You'll find 12 point defects in crystals that contain nitrogen listed below together with their outward shift of the neighbours, maximum gap near the Fermi level, maximum atomic spin moment and defect formation energy, each calculated with PBEsol using VASP.

| crystal | crystal structure | defect | mean outward shift of neighbours (Å) | max. gap near the Fermi level (eV) | max. spin moment of an atom (μB) | defect formation energy (eV) |
|---|---|---|---|---|---|---|
| SiGe5N8 | Pm | Ge vacancy (site 1 of 5), cell of 27 atoms | 0.01 | 1.717 | 0.62 | 9.46 |
| Ge2SiN4 | P2_1/m | Ge vacancy (site 1 of 2), cell of 27 atoms | 0.07 | 2.070 | 0.68 | 9.44 |
| AlGa2N3 | I-4m2 | Al vacancy, cell of 29 atoms | 0.23 | 1.835 | 0.41 | 9.32 |
| Al3BN4 | P-42m | Al vacancy (site 2 of 2), +2.4% biaxial strain in the (001) plane, cell of 31 atoms | 0.19 | 2.334 | 0.42 | 7.68 |
| BN | Cmc2_1 | B vacancy, −3% biaxial strain in the (10-10) plane, cell of 31 atoms | 0.10 | 4.282 | 0.43 | 5.55 |
| Ca2BrN | R-3m | Ca vacancy, cell of 27 atoms | 0.23 | 2.296 | 0.36 | 5.22 |
| AlBN2 | R3m | N vacancy (next to 1 Al and 3 B), cell of 27 atoms | 0.12 | 1.865 | 0.07 | 4.64 |
| Zr3Si3N8 | R3 | N vacancy (next to 2 Si), cell of 27 atoms | 0.08 | 0.730 | 0.09 | 3.74 |
| Mg2GeSnN4 | Pc | N vacancy (site 2 of 4), cell of 31 atoms | 0.01 | 1.328 | 0.18 | 2.66 |
| SiGeSnN4 | Cc | N vacancy (site 1 of 4), cell of 27 atoms | -0.07 | 0.720 | 0.15 | 2.07 |
| ZnCdC4S4N4 | I-4 | N-on-S antisite, cell of 28 atoms | -0.03 | 3.018 | 0.35 | 1.97 |
| Si3Sn3N8 | C2 | N vacancy (site 1 of 4), cell of 27 atoms | 0.12 | 0.798 | 0.14 | 1.97 |

- The maximum atomic spin moment is largest for the Ge vacancy in Ge2SiN4, at 0.68 μB, and smallest for the N vacancy in AlBN2, at 0.07 μB.
- In most cases a higher defect formation energy goes with a larger maximum atomic spin moment, although there are exceptions.
- There are exceptions, such as the N vacancy in AlBN2 compared with the N-on-S antisite in ZnCdC4S4N4. The defect formation energy is higher for the N vacancy in AlBN2, at 4.64 eV rather than 1.97 eV, and yet the maximum atomic spin moment is smaller, at 0.07 μB rather than 0.35 μB.
- With a defect formation energy of 9.44 eV, the Ge vacancy in Ge2SiN4 is very close to the Al vacancy in AlGa2N3 at 9.32 eV. Their maximum atomic spin moment is another matter, at 0.68 μB and 0.41 μB respectively.

The defects are all neutral, and their energies refer to atoms exchanged with the pure elements.